# Calculated lattice parameter a, density, formation energy and band gap of crystals of space group P31m that contain phosphorus

Calculations with PBEsol in VASP 6.6.1 have given us the lattice parameter a, density, formation energy and band gap of 10 crystals of space group P31m that contain phosphorus, which are set out in the table below.

```json
[
  {"crystal": "Al3Ga3As2PN3", "a (Å)": 6.14, "density (g/cm³)": 4.402, "formation energy (eV/atom)": -0.311, "band gap (eV)": 0.000},
  {"crystal": "Al5InP6", "a (Å)": 6.76, "density (g/cm³)": 2.846, "formation energy (eV/atom)": -0.508, "band gap (eV)": 1.747},
  {"crystal": "Al6PN5", "a (Å)": 5.60, "density (g/cm³)": 3.104, "formation energy (eV/atom)": -1.247, "band gap (eV)": 3.147},
  {"crystal": "Al3Tl3Sb2AsP3", "a (Å)": 7.34, "density (g/cm³)": 5.667, "formation energy (eV/atom)": -0.035, "band gap (eV)": 0.000},
  {"crystal": "YSc3Ga3In2P9", "a (Å)": 6.47, "density (g/cm³)": 4.651, "formation energy (eV/atom)": -0.593, "band gap (eV)": 0.000},
  {"crystal": "Ga3In3Sb5P", "a (Å)": 7.58, "density (g/cm³)": 5.529, "formation energy (eV/atom)": -0.101, "band gap (eV)": 0.000},
  {"crystal": "AlGa5P6", "a (Å)": 6.65, "density (g/cm³)": 3.855, "formation energy (eV/atom)": -0.425, "band gap (eV)": 1.395},
  {"crystal": "Al3In3SbAs3P2", "a (Å)": 7.18, "density (g/cm³)": 4.537, "formation energy (eV/atom)": -0.269, "band gap (eV)": 0.720},
  {"crystal": "Al2Ga3InP3N3", "a (Å)": 6.11, "density (g/cm³)": 4.489, "formation energy (eV/atom)": -0.458, "band gap (eV)": 0.000},
  {"crystal": "Al3GaB2P6", "a (Å)": 6.24, "density (g/cm³)": 2.900, "formation energy (eV/atom)": -0.322, "band gap (eV)": 0.822}
]
```

Of all the entries, Ga3In3Sb5P shows the largest lattice parameter a, namely 7.58 Å, and Al6PN5 the smallest, namely 5.60 Å. The table suggests that a larger lattice parameter a goes, more often than not, with a higher formation energy. The comparison between Al5InP6 and Al3Ga3As2PN3 runs the other way. Although the lattice parameter a of Al5InP6 is larger, at 6.76 Å against 6.14 Å, its formation energy is lower, at -0.508 eV/atom against -0.311 eV/atom. The mean lattice parameter a of the 3 crystals that contain antimony is 7.37 Å. The crystals that remain have a mean lattice parameter a of 6.28 Å.